Calculated band gaps of crystals of space group P-42m

Table contents: band gaps of 7 crystals of space group P-42m, from r2SCAN calculations performed with GPAW. Unlike the other columns, the mean atomic mass follows from the chemical formula rather than from calculation.

| crystal | mean atomic mass (u) | band gap (eV) |
|---|---|---|
| Si6GeSn | 45 | 0.33 |
| NaCaYCu2S4 | 45 | 1.59 |
| AlIn7N8 | 59 | 0.29 |
| ZrHf3O8 | 63 | 5.00 |
| AlIn7P8 | 67 | 1.32 |
| Zn3Sn3As4 | 85 | 0.00 |
| AlIn7As8 | 89 | 0.37 |

The band gap of ZrHf3O8, 5.00 eV, is the maximum of the set. The minimum, 0.00 eV, belongs to Zn3Sn3As4. No clear relation between band gap and mean atomic mass is apparent in this set. For AlIn7N8 0.29 eV, AlIn7P8 1.32 eV, AlIn7As8 0.37 eV, where a single element is replaced by its heavier homologue, the band gap changes direction along the series.